**Band gap and mean nearest-neighbour distance of crystals of space group P-1**

I calculated the band gap and mean nearest-neighbour distance of 9 crystals of space group P-1 with r2SCAN+D3(BJ), running the unnamed code, and set out the values in the table below. Unlike the other columns, the mean atomic mass requires no calculation of the kind described here, since it is fixed by the formula.

```
crystal,mean atomic mass (u),band gap (eV),mean nearest-neighbour distance (Å)
H12C11S,7.3,2.83,1.1668
C4S3F4,20.0,2.40,1.4864
HgH14C14N2Cl2O,14.6,2.16,1.2532
TaVO5,44.6,2.06,1.7905
HC4NCl,14.1,1.73,1.3183
TeH5C5N3,16.8,1.35,1.2088
AsH2C8SF3,17.5,1.22,1.3460
ZrHf2PtS8,75.0,0.89,2.4728
H3C4N,8.1,0.18,1.1545
```

Of the crystals in the table, ZrHf2PtS8 has the largest mean nearest-neighbour distance, 2.4728 Å, and H3C4N the smallest, 1.1545 Å. There is a tendency, though not a strict one, for the mean nearest-neighbour distance to increase with the mean atomic mass. I note an exception in TeH5C5N3 and HC4NCl. Although TeH5C5N3 has a higher mean atomic mass (16.8 u) than HC4NCl (14.1 u), its mean nearest-neighbour distance of 1.2088 Å is smaller than the 1.3183 Å found for HC4NCl.